### Effective electron mass and band gap of crystals of 5 elements

I calculated the effective electron mass and band gap of 11 crystals of 5 elements with PW91, using GPAW, and collect the results in the table below. For the geometries, I used structures relaxed beforehand with a different method, PBEsol. The mean atomic mass is given for reference and comes from the chemical formula, not from any calculation.

```
crystal,structure,electron mass (mₑ),mean atomic mass (u),band gap (eV)
MgCd7Te2Se2S4,Pm,0.102,84.53,0.39
Ba4I2BrClF4,I4mm,0.504,82.87,4.41
Al2GaInSbAs3,Amm2,0.059,73.13,0.49
Mg2Cd2TeSeS2,Pm,0.171,68.02,0.89
Al4Ga2Sb3As2P,Pm,0.087,66.12,0.38
Al4Ga2Sb3AsP2,Pm,0.110,62.46,0.40
Mg7CdTe2Se2S4,Pm,0.213,51.50,1.56
Zn2Cd2GeSnO8,Pmm2,0.171,48.21,0.68
NaLiTaNbO6,R3,1.182,39.98,3.20
SiGeSnCO8,Imm2,0.370,29.95,1.93
Na2Li2ScNbN4,Pm,0.439,25.38,0.96
```

The effective electron mass ranges from 0.059 mₑ for Al2GaInSbAs3 to 1.182 mₑ for NaLiTaNbO6. Crystals with a larger band gap tend to have a larger effective electron mass as well, although the trend is not strict. An exception is Al2GaInSbAs3: its band gap of 0.49 eV is larger than that of MgCd7Te2Se2S4 (0.39 eV), but its effective electron mass is smaller, 0.059 mₑ compared with 0.102 mₑ. The 3 crystals that contain oxygen have a mean effective electron mass of 0.574 mₑ, compared with 0.211 mₑ for the remaining ones.